Here we give the mean nearest-neighbour distance, electron affinity and ionisation energy of 8 films that contain chlorine. The values come from PBE calculations in the unnamed plane-wave code.

```json
[
  {"crystal": "Rb2K3Cl5(110)", "crystal structure": "–", "film": "11 Å, Rb at the surface", "mean nearest-neighbour distance (Å)": 3.1648, "electron affinity (eV)": 1.3, "ionisation energy (eV)": 5.5},
  {"crystal": "Li2ClF(11-20)", "crystal structure": "P3m1", "film": "14.2 Å", "mean nearest-neighbour distance (Å)": 1.9610, "electron affinity (eV)": 1.9, "ionisation energy (eV)": 7.4},
  {"crystal": "CaClF(11-20)", "crystal structure": "P6_3/mmc", "film": "3.9 Å", "mean nearest-neighbour distance (Å)": 2.3869, "electron affinity (eV)": 2.6, "ionisation energy (eV)": 8.1},
  {"crystal": "SrClF(100)", "crystal structure": "P4/nmm", "film": "6.2 Å", "mean nearest-neighbour distance (Å)": 2.6099, "electron affinity (eV)": 1.8, "ionisation energy (eV)": 7.0},
  {"crystal": "Sr3Ca2PbCl12(11-20)", "crystal structure": "–", "film": "8 Å, Ca at the surface", "mean nearest-neighbour distance (Å)": 2.8988, "electron affinity (eV)": 2.1, "ionisation energy (eV)": 6.1},
  {"crystal": "Na3ScCl6(010)", "crystal structure": "P2_1/c", "film": "10.8 Å", "mean nearest-neighbour distance (Å)": 2.5490, "electron affinity (eV)": 3.7, "ionisation energy (eV)": 7.1},
  {"crystal": "RbCl(001)", "crystal structure": "rock salt", "film": "16.7 Å", "mean nearest-neighbour distance (Å)": 3.3245, "electron affinity (eV)": 1.3, "ionisation energy (eV)": 6.0},
  {"crystal": "Cs5Br2Cl3(110)", "crystal structure": "–", "film": "14 Å, Br at the surface", "mean nearest-neighbour distance (Å)": 3.5238, "electron affinity (eV)": 1.2, "ionisation energy (eV)": 5.2}
]
```

As a rule, the mean nearest-neighbour distance is smaller where the ionisation energy is higher. The rule does not always hold. Li2ClF(11-20) and CaClF(11-20) are a counterexample. With 8.1 eV against 7.4 eV, CaClF(11-20) has the higher ionisation energy. But its mean nearest-neighbour distance is larger: 2.3869 Å, against 1.9610 Å for Li2ClF(11-20). The mean nearest-neighbour distance is largest for Cs5Br2Cl3(110) (3.5238 Å) and smallest for Li2ClF(11-20) (1.9610 Å).